The table lists Poisson's ratio, elastic constant C44 and elastic constant C13 for 10 crystals that contain carbon, calculated with r2SCAN in the unnamed plane-wave code.

```
crystal            Poisson's ratio  C44 (GPa)  C13 (GPa)
HfTiC2 (P4/mmm)              0.194     182.47      111.8
LiMgC12 (P6/mmm)             0.207      19.56        5.7
HfTa3C4 (P4/mmm)             0.213     195.21      139.8
Hf2TaC2N (P-3m1)             0.213     217.58      167.3
CrMoCN (P-6m2)               0.217     260.67      200.2
Mo2SiC (P-6m2)               0.259     206.64      185.8
V2SiC (P4/mmm)               0.286      61.37       84.5
Nb2Si2C3 (I4/mmm)            0.299      70.66      109.0
MgSn3C4N8 (R-3m)             0.346      19.10       59.5
TiCrSiC3 (P3m1)              0.390       9.39      106.7
```

CrMoCN tops the table in elastic constant C44 with 260.67 GPa, while TiCrSiC3 comes last with 9.39 GPa. There is a tendency for the elastic constant C13 to be higher in crystals whose elastic constant C44 is higher. Compare LiMgC12 with TiCrSiC3. With 19.56 GPa, LiMgC12 has a higher elastic constant C44 than TiCrSiC3 (9.39 GPa), and still its elastic constant C13 of 5.7 GPa is lower than that of TiCrSiC3, which is 106.7 GPa. The 3 crystals that contain hafnium have a mean elastic constant C44 of 198.42 GPa. The others average 92.48 GPa.